### Computed density and minimum optical phonon frequency of selected crystals of space group P-4m2

The following 9 crystals of space group P-4m2 were calculated with SevenNet-l3i5, using SevenNet. For each crystal the table shows the density and minimum optical phonon frequency.

```
crystal     density (g/cm³)  min. optical phonon at Γ (cm⁻¹)
TiAlP2                2.623                            115.4
Al2SbAs               3.821                             83.1
AlGaIn2As4            4.882                             51.0
In2SbP                5.062                             56.0
Ga4BiSb3              5.797                             38.2
La2MnFeSi2            6.207                             79.9
ZrHf2SnO8             8.267                            −46.5
LaTaO4                8.316                           −194.5
HfSnO4                8.555                             39.9
```

- Of all the crystals listed, HfSnO4 has the highest density, at 8.555 g/cm³. The lowest value belongs to TiAlP2, at 2.623 g/cm³.
- The minimum optical phonon frequency and the density tend to move in opposite directions here: a higher minimum optical phonon frequency usually comes with a lower density.
- La2MnFeSi2 and AlGaIn2As4 go against this trend. La2MnFeSi2 has the higher minimum optical phonon frequency of the two (79.9 cm⁻¹ against 51.0 cm⁻¹), yet its density (6.207 g/cm³) is higher than that of AlGaIn2As4 (4.882 g/cm³).

Some entries in the phonon table are negative. Read these as imaginary frequencies, which tell us that the structure in its present form is not stable. Keep in mind that these calculations say nothing about whether each crystal can be made. Some of them are known only from calculations.